For 10 films with (001) faces that contain oxygen I give here the minimum direct gap, ionisation energy and electron affinity. The values come from my own calculations with r2SCAN, run in VASP.

```
crystal       crystal structure    film  minimum direct gap (eV)  ionisation energy (eV)  electron affinity (eV)
HfO2(001)                  Pnma  13.0 Å                     4.43                   8.054                    3.85
SrHfO3(001)                Pnma  11.5 Å                     4.24                   5.994                    1.75
HfTiO4(001)                C2/m  19.4 Å                     3.65                   7.000                    3.42
LiNbO3(001)                C2/c   4.9 Å                     3.51                   6.566                    3.17
MoPbO4(001)              I4_1/a   9.0 Å                     3.00                   7.208                    4.36
NaIO4(001)               I4_1/a  11.4 Å                     2.82                   8.687                    5.86
GeO2(001)              P4_12_12  14.4 Å                     2.73                   8.339                    5.61
TiO2(001)                  Pnma   4.5 Å                     2.55                   6.651                    4.10
Th2CeO6(001)               Immm   5.8 Å                     1.72                   4.244                    2.52
SnO2(001)                  Pbcn  13.1 Å                     1.09                   7.542                    6.46
```

The ionisation energy ranges from 4.244 eV for Th2CeO6(001) to 8.687 eV for NaIO4(001). I see a general tendency for the ionisation energy to be higher in crystals whose electron affinity is larger. Compare MoPbO4(001) and HfO2(001). Although the electron affinity of MoPbO4(001) (4.36 eV) is larger than that of HfO2(001) (3.85 eV), the ionisation energy of MoPbO4(001) (7.208 eV) is lower than that of HfO2(001) (8.054 eV).